### Films that contain cobalt: mean nearest-neighbour distance and surface energy

This table holds calculated mean nearest-neighbour distance and surface energy for 14 films that contain cobalt. The method was PET-OMat-S, and the program was UPET.

```
crystal         crystal structure    film  mean nearest-neighbour distance (Å)  surface energy (J/m²)
Al4Co(001)                   I4/m   3.8 Å                                2.518                   0.87
CoSi2(311)               fluorite   8.0 Å                                2.295                   1.88
Sc3CoC4(010)                 Immm  10.7 Å                                1.825                   2.08
CoNiSi4(100)               P4/nmm   3.8 Å                                2.267                   1.42
FeCo4(001)                   C2/m  15.8 Å                                2.432                   2.56
AlCo(001)                    C2/m   7.8 Å                                2.464                   1.86
FeCo2Ni3(100)                C2/m   6.0 Å                                2.455                   2.06
Co3Ni2Ru(110)                Pmmm   6.1 Å                                2.458                   2.07
CeCo2Si2(100)              I4/mmm   5.8 Å                                2.392                   1.78
Co2Ni3(001)                  Immm  18.4 Å                                2.429                   2.64
HfCo4Ge6(001)               I-42m  12.8 Å                                2.366                   1.19
Al4CoRu(11-20)               R-3m   8.1 Å                                2.426                   1.42
MnCoP2(010)                Pmn2_1   5.1 Å                                2.252                   2.19
AlFeCoNi(110)                P4mm   4.1 Å                                2.386                   1.79
```

Across these crystals, mean nearest-neighbour distance and surface energy appear unrelated. The mean nearest-neighbour distance is largest for Al4Co(001) and smallest for Sc3CoC4(010). FeCo4(001) and Al4CoRu(11-20) match in mean nearest-neighbour distance (2.432 Å against 2.426 Å) but not in surface energy (2.56 J/m² against 1.42 J/m²).